The table below lists the defect formation energy and maximum shift of a host atom of 9 point defects in crystals that contain antimony, as calculated with PET-OMAD-S in UPET.

| crystal | crystal structure | defect | defect formation energy (eV) | max. shift of a host atom (Å) |
|---|---|---|---|---|
| MgGeSbN | P3m1 | Ge interstitial, cell of 37 atoms | 1.235 | 3.694 |
| AuSn2Sb2 | P-1 | Au interstitial, cell of 31 atoms | 0.537 | 0.589 |
| AlGa5Sb6 | C222 | Ga vacancy (site 2 of 3), cell of 23 atoms | 2.129 | 0.376 |
| Ga2SbP | P-4m2 | P-on-Sb antisite, +1% biaxial strain in the (001) plane, cell of 32 atoms | −0.522 | 0.198 |
| Ga3SbAsP | P3m1 | Sb-on-As antisite, cell of 24 atoms | 0.516 | 0.195 |
| BiSbTeSe2 | – | Se vacancy (next to 2 Bi and 1 Sb), sheet, cell of 19 atoms | 1.306 | 0.156 |
| GaIn3Sb3P | Amm2 | In-on-Ga antisite, cell of 32 atoms | 0.212 | 0.147 |
| LaYSb2Te2 | P4mm | Sb vacancy, cell of 23 atoms | 0.896 | 0.102 |
| Ca3Ag3SbAs2 | P-62m | Ag-on-As antisite, cell of 27 atoms | 2.557 | 0.058 |

Of the crystals in the table, the Ge interstitial in MgGeSbN has the largest maximum shift of a host atom, at 3.694 Å, and the Ag-on-As antisite in Ca3Ag3SbAs2 the smallest maximum shift of a host atom, at 0.058 Å. In this table, maximum shift of a host atom and defect formation energy show no clear relation to each other. Each defect is neutral, and its energy is for atoms exchanged with the pure elements.